Listed are 10 crystals of space group Cmmm that contain oxygen together with their net spin moment per atom, mean nearest-neighbour distance and formation energy. The numbers come from calculations with PBE, run in VASP 6.6.1.

```
crystal,net moment per atom (μB),mean nearest-neighbour distance (Å),formation energy (eV/atom)
BaMn2O3,1.24,2.09,-1.7791
SrMn2O3,1.23,2.07,-1.8368
CaMn2O3,1.16,2.03,-1.8564
MnWO4,0.73,1.96,-1.9050
MnMoO4,0.68,1.96,-1.8347
SrCo2O3,0.56,2.00,-1.4207
TaV2MoO8,0.39,1.98,-2.3552
NbRuO4,0.17,2.01,-1.8431
TaV4RuO12,0.17,1.92,-2.2654
Cr2MoO9,0.03,1.82,-1.4593
```

- Of all entries, BaMn2O3 has the largest net spin moment per atom (1.24 μB) and Cr2MoO9 has the smallest net spin moment per atom (0.03 μB).
- The mean nearest-neighbour distance mostly follows the net spin moment per atom. Crystals whose net spin moment per atom is larger generally show a larger mean nearest-neighbour distance.
- A case that breaks the pattern is MnWO4. Its net spin moment per atom of 0.73 μB is larger than the 0.17 μB of NbRuO4, and yet its mean nearest-neighbour distance, at 1.96 Å, is smaller than the 2.01 Å of NbRuO4.
- Along the series CaMn2O3 1.16 μB, SrMn2O3 1.23 μB, BaMn2O3 1.24 μB, only one element changes, moving down a group of the periodic table, and the net spin moment per atom rises at every step.